The table below lists the effective electron mass and effective hole mass of 7 crystals of two elements, which we calculate with WC in SIESTA.

```json
[
  {"crystal": "SrH2 (Pnma)", "electron mass (mₑ)": 0.57, "hole mass (mₑ)": 2.6},
  {"crystal": "SrO (rock salt)", "electron mass (mₑ)": 0.49, "hole mass (mₑ)": 0.8},
  {"crystal": "BaS (rock salt)", "electron mass (mₑ)": 0.40, "hole mass (mₑ)": 0.5},
  {"crystal": "MgS3 (P-42_1m)", "electron mass (mₑ)": 0.31, "hole mass (mₑ)": 0.6},
  {"crystal": "Na2Te (antifluorite)", "electron mass (mₑ)": 0.22, "hole mass (mₑ)": 0.6},
  {"crystal": "ZnS (wurtzite)", "electron mass (mₑ)": 0.17, "hole mass (mₑ)": 0.5},
  {"crystal": "ZnTe (P6_422)", "electron mass (mₑ)": 0.06, "hole mass (mₑ)": 0.3}
]
```

The effective electron mass is largest for SrH2, at 0.57 mₑ, and smallest for ZnTe, at 0.06 mₑ. Crystals with a larger effective electron mass tend to have a larger effective hole mass as well, though the relation is not strict. Compared with Na2Te, BaS has a larger effective electron mass, 0.40 mₑ against 0.22 mₑ, but an effective hole mass that is smaller, 0.5 mₑ against 0.6 mₑ.